### Films that contain silicon: surface energy and mean nearest-neighbour distance

The following 12 films that contain silicon are listed with their surface energy and mean nearest-neighbour distance, as calculated with PET-OMat-S in the program UPET.

| crystal | crystal structure | film | surface energy (J/m²) | mean nearest-neighbour distance (Å) |
|---|---|---|---|---|
| CaSi(100) | Cmcm | 4.5 Å | 0.785 | 2.65 |
| Si2Ge2SnC(100) | Imm2 | 5.6 Å | 1.010 | 2.10 |
| TiSi(010) | Cmmm | 16.4 Å | 1.024 | 2.64 |
| NiSi2(110) | fluorite | 7.7 Å | 1.122 | 2.33 |
| NiPdSiGe(010) | Pmc2_1 | 17.7 Å | 1.283 | 2.38 |
| Cr2MoSi6(001) | C222 | 19.3 Å | 1.644 | 2.46 |
| ScNbSi2(100) | Pmn2_1 | 7.4 Å | 1.654 | 2.53 |
| WSiGe(110) | I4mm | 13.9 Å | 1.692 | 2.59 |
| TiTaSi4(110) | F222 | 4.2 Å | 1.754 | 2.50 |
| SiO2(010) | Cc | 13.2 Å | 1.754 | 1.59 |
| HfTiSi4(110) | F222 | 4.2 Å | 1.789 | 2.46 |
| W2MoSi4Ge2(010) | C2/m | 6.9 Å | 1.831 | 2.58 |

In this table, the mean nearest-neighbour distance and the surface energy show no clear relation to each other.